Using LDA as implemented in Quantum ESPRESSO 7.5, we computed the net spin moment per atom and mean nearest-neighbour distance of 7 crystals that contain calcium. The table below summarizes these values.

```
crystal     structure  net moment per atom (μB)  mean nearest-neighbour distance (Å)
CaZrCo5Ni5       Cmm2                      0.68                                2.383
CaHfCo5Ni5       Cmm2                      0.68                                2.378
CaTaCo5Ni5       Cmm2                      0.64                                2.365
Ca2FeCoO6       Fm-3m                      0.52                                1.981
Ca2TiMnO6      P4/mmm                      0.30                                2.002
CaCdNi4O8       F-43m                      0.26                                1.958
Sr2CaRu3O9       Cmmm                      0.17                                2.070
```

- There is a broad tendency for the net spin moment per atom to be larger in crystals whose mean nearest-neighbour distance is larger.
- The trend does not hold for Sr2CaRu3O9 and Ca2FeCoO6. Although the mean nearest-neighbour distance of Sr2CaRu3O9, 2.070 Å, is larger than that of Ca2FeCoO6, 1.981 Å, its net spin moment per atom is smaller, at 0.17 μB against 0.52 μB.
- The mean nearest-neighbour distance ranges from 1.958 Å for CaCdNi4O8 up to 2.383 Å for CaZrCo5Ni5.

The calculations do not establish that every crystal listed here can be made, and a few of them exist only on paper.